Each row of the table is one of 7 films that contain silicon. The columns give the electron affinity, surface energy relative to the bulk and H2 and ionisation energy. All entries were obtained with r2SCAN in GPAW 26.7.0.

```
crystal,crystal structure,film,electron affinity (eV),surface energy against bulk and H2 (J/m²),ionisation energy (eV)
SiC(110),zinc blende,"7.7 Å, H-capped",2.8,-0.07,5.29
SiGe2(100),C2/m,"5.9 Å, H-capped",3.0,0.26,4.72
SiGe(110),zinc blende,"5.9 Å, H-capped",3.1,0.24,4.85
Si3Sn(11-20),P3m1,"8.0 Å, H-capped",3.1,0.11,4.88
SiGe2Sn(110),I-42d,"8.4 Å, H-capped",3.3,0.35,4.67
Si3GeSn2(100),Imm2,"4.1 Å, H-capped",3.4,0.22,4.90
SiSn(001),Pmma,"12.2 Å, H-capped",4.0,0.90,4.60
```

The ionisation energy ranges from 4.60 eV for SiSn(001) to 5.29 eV for SiC(110). Where the ionisation energy is higher, the surface energy relative to the bulk and H2 is mostly lower. An exception appears with Si3GeSn2(100) and Si3Sn(11-20). With 4.90 eV, Si3GeSn2(100) has the higher ionisation energy, while Si3Sn(11-20) has 4.88 eV. The surface energy relative to the bulk and H2 of Si3GeSn2(100), 0.22 J/m², is higher than the 0.11 J/m² of Si3Sn(11-20). The 4 crystals that contain tin have a mean ionisation energy of 4.76 eV. The others have a mean of 4.95 eV.